## Calculated volume per atom and density of crystals of space group P-6m2

Here we list 9 crystals of space group P-6m2 together with their volume per atom and density. The values are results of revTPSS calculations that we run in VASP 6.6.1. The formula gives the mean atomic mass, so no calculation enters it.

| crystal | mean atomic mass (u) | volume per atom (Å³) | density (g/cm³) |
|---|---|---|---|
| TaVN2 | 65 | 9.750 | 11.1 |
| WMo2C3 | 69 | 10.300 | 11.1 |
| Al6CuIr | 52 | 15.214 | 5.7 |
| Ti2PBr | 52 | 16.471 | 5.2 |
| Mg2PBr | 40 | 24.709 | 2.7 |
| TiTaNbN3 | 61 | 10.357 | 9.7 |
| LiCo6P4 | 44 | 10.850 | 6.7 |
| HgCdTe2 | 142 | 34.672 | 6.8 |
| Ti2PI | 63 | 18.268 | 5.8 |

Of all crystals in the table, HgCdTe2 has the largest volume per atom (34.672 Å³) and TaVN2 the smallest (9.750 Å³). As a rule, where the volume per atom is larger, the density is lower. Compare HgCdTe2 with Al6CuIr: HgCdTe2 has the larger volume per atom, 34.672 Å³ against 15.214 Å³, while its density of 6.8 g/cm³ is higher than the 5.7 g/cm³ of Al6CuIr. With a mean atomic mass of 142 u against 52 u, HgCdTe2 packs more mass into each atom's volume than Al6CuIr does. That is why it is denser even with the larger volume per atom.